### Calculated lattice parameter b, formation energy, density and maximum zone-centre phonon frequency without LO shift of crystals of space group Pm that contain selenium

The table lists the lattice parameter b, formation energy, density and maximum zone-centre phonon frequency without LO shift of 14 crystals of space group Pm that contain selenium, calculated with SevenNet-0+D3(BJ) in SevenNet.

```json
[
  {"crystal": "HfSn3SeS7", "b (Å)": 3.6816, "formation energy (eV/atom)": -0.7953, "density (g/cm³)": 5.203, "max. phonon at Γ, no LO shift (cm⁻¹)": 304},
  {"crystal": "GeSn3Se7S", "b (Å)": 3.7725, "formation energy (eV/atom)": -0.3893, "density (g/cm³)": 5.737, "max. phonon at Γ, no LO shift (cm⁻¹)": 264},
  {"crystal": "ScBi2SbTe4Se2", "b (Å)": 4.1408, "formation energy (eV/atom)": -0.5038, "density (g/cm³)": 6.935, "max. phonon at Γ, no LO shift (cm⁻¹)": 188},
  {"crystal": "Zr3HfSe6S2", "b (Å)": 3.7009, "formation energy (eV/atom)": -1.4157, "density (g/cm³)": 5.807, "max. phonon at Γ, no LO shift (cm⁻¹)": 305},
  {"crystal": "HfSnSe2S2", "b (Å)": 3.7106, "formation energy (eV/atom)": -1.0027, "density (g/cm³)": 6.238, "max. phonon at Γ, no LO shift (cm⁻¹)": 292},
  {"crystal": "Mo2TeSeS2", "b (Å)": 3.2682, "formation energy (eV/atom)": -0.7700, "density (g/cm³)": 6.397, "max. phonon at Γ, no LO shift (cm⁻¹)": 400},
  {"crystal": "Mo4Te3Se5", "b (Å)": 3.3703, "formation energy (eV/atom)": -0.5830, "density (g/cm³)": 7.301, "max. phonon at Γ, no LO shift (cm⁻¹)": 319},
  {"crystal": "MgHg3Se4", "b (Å)": 4.3519, "formation energy (eV/atom)": -0.4224, "density (g/cm³)": 6.816, "max. phonon at Γ, no LO shift (cm⁻¹)": 271},
  {"crystal": "GaIn3Se2S2", "b (Å)": 3.8634, "formation energy (eV/atom)": -0.5592, "density (g/cm³)": 4.924, "max. phonon at Γ, no LO shift (cm⁻¹)": 286},
  {"crystal": "GaIn3Se4", "b (Å)": 3.9557, "formation energy (eV/atom)": -0.5115, "density (g/cm³)": 5.341, "max. phonon at Γ, no LO shift (cm⁻¹)": 251},
  {"crystal": "Ga3InSe2S2", "b (Å)": 3.7477, "formation energy (eV/atom)": -0.6195, "density (g/cm³)": 4.608, "max. phonon at Γ, no LO shift (cm⁻¹)": 302},
  {"crystal": "Mo4TeSe7", "b (Å)": 3.3129, "formation energy (eV/atom)": -0.6896, "density (g/cm³)": 7.101, "max. phonon at Γ, no LO shift (cm⁻¹)": 346},
  {"crystal": "Ga3In5Se5S3", "b (Å)": 3.8561, "formation energy (eV/atom)": -0.5552, "density (g/cm³)": 4.949, "max. phonon at Γ, no LO shift (cm⁻¹)": 295},
  {"crystal": "InSb3Te5Se", "b (Å)": 4.2101, "formation energy (eV/atom)": -0.2239, "density (g/cm³)": 6.579, "max. phonon at Γ, no LO shift (cm⁻¹)": 167}
]
```

Across the table the lattice parameter b ranges from 3.2682 Å for Mo2TeSeS2 to 4.3519 Å for MgHg3Se4. Crystals with a higher maximum zone-centre phonon frequency without LO shift mostly have a smaller lattice parameter b. The tendency does not hold for MgHg3Se4 and ScBi2SbTe4Se2. With a maximum zone-centre phonon frequency without LO shift of 271 cm⁻¹ against 188 cm⁻¹, MgHg3Se4 still has a lattice parameter b of 4.3519 Å, which is larger than the 4.1408 Å of ScBi2SbTe4Se2. The mean lattice parameter b is 3.3171 Å for the 3 crystals that contain molybdenum and 3.9083 Å for all others.